This table holds density, shear modulus and longitudinal speed of sound of 10 crystals of three elements. None of it is measured. I calculated everything with PET-MAD-S 1.6 in UPET 0.3.1.

```
crystal    structure  density (g/cm³)  shear modulus (GPa)  longitudinal speed of sound (km/s)
CsNaF2        P4/mmm              3.7                13.72                                3.70
Mg10TlPb          C2              3.9                17.27                                4.02
Sc8Te3Se5       Imm2              5.3                40.21                                4.98
GaInSb2         P3m1              5.6                24.62                                3.73
AlGaBi2        P-4m2              6.6                23.47                                3.36
ScTaH2          Pmmm              8.4                66.95                                5.02
LaSnPb2       P4/mmm              9.5                14.76                                2.53
TaMo3As4       P-6m2              9.7               121.70                                5.87
WMoB4          P-6m2              9.8               194.22                                7.30
Hf5GeN8         R-3m             10.1                93.89                                5.85
```

The density is highest for Hf5GeN8, with 10.1 g/cm³, and lowest for CsNaF2, with 3.7 g/cm³. Where the density is higher, the shear modulus is mostly higher as well. Compare LaSnPb2 and Sc8Te3Se5. The density of LaSnPb2 is higher (9.5 g/cm³ against 5.3 g/cm³), but its shear modulus, 14.76 GPa, is lower than that of Sc8Te3Se5, 40.21 GPa.